Table of substitution energy, change in volume per atom and distance to the site's neighbours for point defects in crystals that contain selenium

Listed below are 17 point defects in crystals that contain selenium with their substitution energy, change in volume per atom and distance to the site's neighbours, all calculated with SevenNet-0 using SevenNet.

```
crystal	crystal structure	defect	substitution energy (eV)	change in volume (%)	mean distance to neighbours (Å)
Mg3SeO2	P-3m1	N-doped, cell of 24 atoms	2.9	-0.264	2.1756
ScZrAgSe4	Imma	Al-doped, cell of 28 atoms	2.2	-1.205	2.6094
NaCrSe2	R-3m	Cd-doped, cell of 28 atoms	1.4	-0.626	2.9231
AlGaAg2Se4	I-4	Hg-doped, cell of 32 atoms	1.4	1.500	2.6730
BeCdTeSe	P3m1	Sb-doped, cell of 36 atoms	1.0	-0.040	2.5851
MgZn4Se4S	R3m	Te-doped, cell of 30 atoms	0.9	1.474	2.6863
Sn4SeS7	R3m	Sb-doped, cell of 24 atoms	0.7	0.122	2.6024
Li2Se	antifluorite	I-doped, cell of 48 atoms	0.6	3.070	2.9304
Cd2TeSe	P3m1	S-doped, cell of 36 atoms	0.1	-0.721	2.6230
CdHgTeSe	P3m1	In-doped, cell of 36 atoms	0.0	0.332	2.7940
SnSe	rock salt	Pb-doped, cell of 32 atoms	-0.2	0.536	3.0570
Pb3SeS2	P-1	Br-doped, cell of 36 atoms	-0.7	1.986	3.2582
Ca6Pb2SeN	Fm-3m	S-doped, cell of 40 atoms	-0.7	-1.031	2.7405
Pb2SeS	R-3m	Cl-doped, cell of 28 atoms	-0.9	1.114	3.2285
Zn3CdSeS3	P3m1	Mg-doped, +3% biaxial strain in the (0001) plane, cell of 32 atoms	-1.3	0.425	2.4740
AgSe	zinc blende	Cd-doped, cell of 32 atoms	-1.6	-4.978	2.6907
BaAl2Se2S2	Cccm	O-doped, cell of 28 atoms	-1.9	-1.863	1.7753
```

Within this table, the distance to the site's neighbours cannot be read from the substitution energy. Averaged over the 3 crystals that contain lead, the substitution energy is -0.8 eV. The remaining crystals average 0.4 eV.